## Crystals that contain tin: elastic constant C13, transverse speed of sound, Poisson's ratio and density

The following 8 crystals that contain tin were calculated with PET-OMAD-S in UPET, and the table gives their elastic constant C13, transverse speed of sound, Poisson's ratio and density.

```json
[
  {"crystal": "SnPb4Te5 (I4/mmm)", "C13 (GPa)": 3.14, "transverse speed of sound (km/s)": 1.6, "Poisson's ratio": 0.29, "density (g/cm³)": 8.0},
  {"crystal": "Sn3P4 (P6_3/m)", "C13 (GPa)": 22.43, "transverse speed of sound (km/s)": 1.9, "Poisson's ratio": 0.33, "density (g/cm³)": 4.0},
  {"crystal": "Li2CdGe2Sn (R3m)", "C13 (GPa)": 26.81, "transverse speed of sound (km/s)": 2.0, "Poisson's ratio": 0.29, "density (g/cm³)": 5.2},
  {"crystal": "Ge5Sn7 (P3m1)", "C13 (GPa)": 28.34, "transverse speed of sound (km/s)": 1.9, "Poisson's ratio": 0.31, "density (g/cm³)": 5.6},
  {"crystal": "Ge2SnPb (P-4m2)", "C13 (GPa)": 35.77, "transverse speed of sound (km/s)": 1.6, "Poisson's ratio": 0.33, "density (g/cm³)": 6.5},
  {"crystal": "MgSnN2 (R3m)", "C13 (GPa)": 60.68, "transverse speed of sound (km/s)": 3.3, "Poisson's ratio": 0.30, "density (g/cm³)": 5.0},
  {"crystal": "CaRu4Sn6 (I-42m)", "C13 (GPa)": 87.49, "transverse speed of sound (km/s)": 2.7, "Poisson's ratio": 0.28, "density (g/cm³)": 8.4},
  {"crystal": "WSn2 (P6_222)", "C13 (GPa)": 99.70, "transverse speed of sound (km/s)": 2.4, "Poisson's ratio": 0.30, "density (g/cm³)": 12.2}
]
```

The transverse speed of sound and the elastic constant C13 broadly rise together: a higher transverse speed of sound usually comes with a higher elastic constant C13. A counterexample is Sn3P4 against Ge2SnPb: its transverse speed of sound is higher (1.9 km/s against 1.6 km/s), but its elastic constant C13 of 22.43 GPa is lower than the 35.77 GPa of Ge2SnPb. In this table the elastic constant C13 is highest for WSn2 and lowest for SnPb4Te5, with values of 99.70 GPa and 3.14 GPa.